**Table of substitution energy, distance to the site's neighbours and change in volume per atom for bismuth-doped crystals**

The following table holds calculated values of the substitution energy, distance to the site's neighbours and change in volume per atom for 12 bismuth-doped crystals. The calculations were done with PBE in GPAW.

```
crystal     crystal structure                                                               defect  substitution energy (eV)  mean distance to neighbours (Å)  change in volume (%)
Si2Ge3Sn                I-4m2                                           Bi-doped, cell of 30 atoms                     0.896                           2.7452                 1.679
CdPtF6                    R-3                                           Bi-doped, cell of 32 atoms                    -2.957                           2.1649                 4.910
Si4Ge3Sn                  R3m                                           Bi-doped, cell of 32 atoms                     0.939                           2.6998                 1.367
Nb3Ge                   Pm-3n                                           Bi-doped, cell of 32 atoms                     1.304                           2.9863                 1.693
MoGe2                  I4/mmm                                           Bi-doped, cell of 27 atoms                     2.115                           2.8420                 3.020
Si5SnC6                    Cm                                           Bi-doped, cell of 48 atoms                     2.825                           2.1949                 0.534
Ge2Sn                   P-3m1                                           Bi-doped, cell of 24 atoms                     0.498                           2.8629                 1.591
Al2Ga3As5                 R3m                                           Bi-doped, cell of 30 atoms                     1.151                           2.6876                 2.224
Si7Sn                   P-43m                                           Bi-doped, cell of 32 atoms                     1.287                           2.7337                 2.159
Cu2HgSiSe4                I-4                                           Bi-doped, cell of 32 atoms                     0.977                           2.7672                 3.523
Si2Ge5Sn                 P3m1                                           Bi-doped, cell of 32 atoms                     0.914                           2.7120                 1.281
SiGe                   P2_1/m  Bi-doped, −1.2% biaxial strain in the (001) plane, cell of 32 atoms                     1.505                           2.6976                 1.662
```

Of all crystals listed, Bi-doped Nb3Ge has the largest distance to the site's neighbours, at 2.9863 Å, and Bi-doped CdPtF6 the smallest, at 2.1649 Å. In this table, the distance to the site's neighbours does not follow the change in volume per atom in any clear way. A mean distance to the site's neighbours of 2.7923 Å is found for the 7 crystals that contain germanium, compared with 2.5097 Å for the rest. The energies listed are for neutral defects, where atoms are exchanged with the pure elements.